# Calculated Poisson's ratio and elastic constant C12 for crystals of space group Fm-3m that contain oxygen

For 13 crystals of space group Fm-3m that contain oxygen, Poisson's ratio and elastic constant C12 were calculated with MACE-MPA-0 in MACE 0.3.16 and are given in the table.

\begin{tabular}{lrr}
\hline
crystal & Poisson's ratio & C12 (GPa) \\
\hline
PaBa2YO6 & 0.283 & 71 \\
Ba2RuBiO6 & 0.330 & 75 \\
Ba2ZrHfO6 & 0.254 & 85 \\
BaCaHf2O6 & 0.259 & 87 \\
SrHf2PbO6 & 0.271 & 93 \\
Ba2HfTiO6 & 0.251 & 102 \\
La2ScAlO6 & 0.282 & 104 \\
NaNdTa2O6 & 0.362 & 106 \\
Sr2OsGeO6 & 0.288 & 108 \\
Ca2AlRuO6 & 0.302 & 111 \\
Ca2SiGeO6 & 0.193 & 116 \\
CaLaTi2O6 & 0.295 & 124 \\
Ba2TiSiO6 & 0.240 & 139 \\
\hline
\end{tabular}

The Poisson's ratio and the elastic constant C12 did not follow each other in any clear way here. At the top of the range in Poisson's ratio stood NaNdTa2O6 with 0.362, and at the bottom Ca2SiGeO6 with 0.193.